# Films that contain zinc: density of states near the Fermi level, work function and mean nearest-neighbour distance

We take 9 films that contain zinc and compare their density of states near the Fermi level, work function and mean nearest-neighbour distance, calculated with PBEsol using SIESTA.

```
crystal,crystal structure,film,DOS within 0.2 eV of the Fermi level (states/eV per atom),work function (eV),mean nearest-neighbour distance (Å)
ZnCuTe2(11-20),P3m1,4.1 Å,0.57,5.220,2.506
SrZnAu5(100),I-4m2,3.6 Å,0.36,4.491,2.789
Li2Zn3CuN3(110),–,"10 Å, Cu at the surface",0.05,4.375,1.984
Ti2ZnSi(110),Pmmm,9.0 Å,0.98,4.278,2.623
ZnCu2(100),I4/mmm,5.3 Å,0.30,4.174,2.449
Zn2Al5(001),C2/m,8.3 Å,0.35,4.016,2.686
ZnCu(11-20),R-3m,7.8 Å,0.28,3.872,2.498
Mg2Zn3(10-10),–,"11 Å, Mg at the surface",0.32,3.557,2.586
Mg2Zn(001),–,"14 Å, Mg at the surface",0.34,2.960,2.759
```

Ti2ZnSi(110) has the highest density of states near the Fermi level in the table, 0.98 states/eV per atom, while Li2Zn3CuN3(110) has the lowest, 0.05 states/eV per atom. Crystals with a larger mean nearest-neighbour distance tend to have a higher density of states near the Fermi level as well, though not in every case.

The trend fails for Mg2Zn(001) and ZnCuTe2(11-20). Mg2Zn(001) leads in mean nearest-neighbour distance, 2.759 Å to 2.506 Å, and yet its density of states near the Fermi level of 0.34 states/eV per atom is lower than the 0.57 states/eV per atom of ZnCuTe2(11-20). The same thing happens with SrZnAu5(100) and Ti2ZnSi(110). SrZnAu5(100) has the larger mean nearest-neighbour distance of the two, 2.789 Å compared with 2.623 Å, and still its density of states near the Fermi level of 0.36 states/eV per atom is lower than that of Ti2ZnSi(110), which is 0.98 states/eV per atom.